The following band gaps of 7 crystals that contain hafnium come from calculations I ran in VASP with PBEsol+U. Before these calculations, I relaxed all structures with r2SCAN. I did not calculate the mean atomic mass. It follows from the chemical formula.

| crystal | band gap (eV) | mean atomic mass (u) |
|---|---|---|
| HfTi2WO8 (Cmmm) | 0.0 | 48.84 |
| HfTi2VO8 (Pmm2) | 0.3 | 37.76 |
| ZrHfTi2O8 (Cm) | 3.7 | 41.12 |
| ZrHfTi2O8 (Pmm2) | 2.7 | 41.12 |
| HfTi3O8 (Immm) | 2.5 | 37.51 |
| Hf2TiGeO8 (P2) | 3.3 | 50.46 |
| HfSiO4 (Imm2) | 4.9 | 45.10 |

Sorting by band gap does not bring the mean atomic mass into any clear order. At the top end of band gap is HfSiO4 with 4.9 eV. At the bottom end is HfTi2WO8 with 0.0 eV.